### Table of maximum atomic spin moment and defect formation energy: point defects in crystals that contain lithium

Below are 9 point defects in crystals that contain lithium. Their maximum atomic spin moment and defect formation energy come from PBE calculations run in SIESTA.

```
crystal    crystal structure                                                               defect  max. spin moment of an atom (μB)  defect formation energy (eV)
Li2ReCl6                   –                                  Re vacancy, sheet, cell of 35 atoms                              1.64                         5.965
LiNbO3                   R-3                                         Nb vacancy, cell of 39 atoms                              1.00                        15.662
LiHF2                   R-3m  F vacancy, −2% biaxial strain in the (0001) plane, cell of 31 atoms                              0.76                         6.633
Li2VAlO4                P2/m                                  Li-on-Al antisite, cell of 32 atoms                              1.38                         0.845
LiNbF6                   R-3                                         Li vacancy, cell of 31 atoms                              0.09                         7.786
NaLiTa2O6                 R3                           Ta vacancy (site 1 of 2), cell of 39 atoms                              0.72                        17.448
Li2NbSbO6                 R3                                  Li-on-Nb antisite, cell of 40 atoms                              0.63                        11.293
LiBr               rock salt                                         Br vacancy, cell of 53 atoms                              0.13                         0.978
K4Li2AsP                Amm2  Li vacancy, −3% biaxial strain in the (001) plane, cell of 31 atoms                              0.41                         1.595
```

Sorted by defect formation energy, the crystals show no clear pattern in their maximum atomic spin moments. No crystal here has a maximum atomic spin moment above that of the Re vacancy in Li2ReCl6, which is 1.64 μB, and none has one below that of the Li vacancy in LiNbF6, which is 0.09 μB. Each defect is neutral, and its energy assumes that atoms are exchanged with the pure elements.